For 13 films that contain oxygen, we calculated ionisation energy, electron affinity, surface energy and minimum direct gap with PBE in SIESTA 5.4.2. The results are in the table.

```
crystal         crystal structure    film  ionisation energy (eV)  electron affinity (eV)  surface energy (J/m²)  minimum direct gap (eV)
SiO2(110)                     I-4  12.5 Å                   8.164                     4.3                    1.7                     3.90
ZrSiO4(110)              I4_1/amd   7.1 Å                   7.661                     3.7                    1.2                     4.13
TiGeO4(100)                  Cmmm  13.0 Å                   7.539                     6.0                    0.4                     1.53
YNbO4(010)                   C2/c  11.1 Å                   6.944                     3.6                    1.1                     3.43
LuTaO4(010)                  C2/c  10.9 Å                   6.912                     3.4                    1.4                     3.63
Sc2O3(0001)                 P-3m1   5.5 Å                   6.891                     3.0                    0.5                     3.87
ZrO2(101)                P4_2/nmc  11.8 Å                   6.588                     3.1                    1.1                     3.61
BaWO4(001)                 I4_1/a  12.9 Å                   6.549                     2.1                    0.4                     4.41
ScTaO4(010)                  C2/c  16.2 Å                   6.343                     2.8                    1.1                     3.64
ZnBeO2(110)                 I-42d   7.6 Å                   6.137                     3.4                    1.4                     2.94
La2ScInO6(010)             P2_1/c  11.5 Å                   5.315                     2.6                    1.1                     2.73
Na2HgO2(110)               I4/mmm   7.4 Å                   4.508                     2.7                    0.3                     1.83
Y2O3(0001)                   R-3c   5.1 Å                   3.165                     0.6                    1.3                     2.93
```

In most cases, the crystal with the higher ionisation energy also has the larger electron affinity. Compare Sc2O3(0001) and ZnBeO2(110). Sc2O3(0001) has a higher ionisation energy (6.891 eV, against 6.137 eV for ZnBeO2(110)), but a smaller electron affinity (3.0 eV, against 3.4 eV). With 7.661 eV and 7.539 eV, ZrSiO4(110) and TiGeO4(100) are nearly equal in ionisation energy. Their electron affinity is not: 3.7 eV versus 6.0 eV. The electron affinity is largest for TiGeO4(100), with 6.0 eV, and smallest for Y2O3(0001), with 0.6 eV.